For 8 crystals of the NiAs type, density, lattice parameter c and mean nearest-neighbour distance were calculated with PBE+D3, using CP2K.

```
crystal  density (g/cm³)  c (Å)  mean nearest-neighbour distance (Å)
CuBi                10.5  5.103                               2.6991
NaSb                 4.2  5.577                               2.9576
GaN                  7.0  5.092                               2.1490
InTe                 6.6  7.622                               3.1351
LaAs                 5.9  7.548                               3.1114
LuS                  8.9  6.769                               2.6954
BP                   3.4  5.032                               2.1611
SiC                  4.0  4.735                               2.0308
```

A larger lattice parameter c is mostly found in crystals whose mean nearest-neighbour distance is larger. The trend fails for CuBi against LuS. Mean nearest-neighbour distance: 2.6991 Å and 2.6954 Å. Lattice parameter c: 5.103 Å and 6.769 Å. So CuBi has the larger mean nearest-neighbour distance, yet its lattice parameter c is smaller. With almost equal mean nearest-neighbour distance (2.6991 Å and 2.6954 Å), CuBi and LuS still differ in lattice parameter c, at 5.103 Å and 6.769 Å.